Net spin moments per atom for a set of crystals that contain tin

Listed are 9 crystals that contain tin together with their net spin moments per atom. The values were calculated in SIESTA 5.4.2 with LDA. The calculations start from structures that had already been relaxed at the PBEsol level. No calculation enters the mean atomic mass, which is determined by the formula of each crystal.

```
crystal,mean atomic mass (u),net moment per atom (μB)
MnCo2Sn (Heusler),72.9,1.252
TiMnCo4Sn2 (P4/mmm),72.0,0.833
Hf4Cu3SnO12 (Im-3),60.8,0.150
HfVSn2S8 (C2/m),60.3,0.076
Cr2SnPbO8 (Immm),46.5,0.333
MnSnO3 (R3c),44.3,0.000
CrSnO4 (Cmmm),39.1,0.333
Li6CoSn2 (P-62m),37.6,0.112
TiMn2SnO6 (R3),37.2,0.000
```

A tendency can be seen for the mean atomic mass to be higher in those crystals whose net spin moment per atom is larger. The tendency does not hold for CrSnO4 and HfVSn2S8. With a net spin moment per atom of 0.333 μB, CrSnO4 exceeds HfVSn2S8 (0.076 μB) in this respect, but its mean atomic mass of 39.1 u is lower than that of HfVSn2S8, which is 60.3 u. Of the crystals listed, 3 contain cobalt. Their net spin moment per atom averages 0.732 μB, while the remaining crystals average 0.149 μB.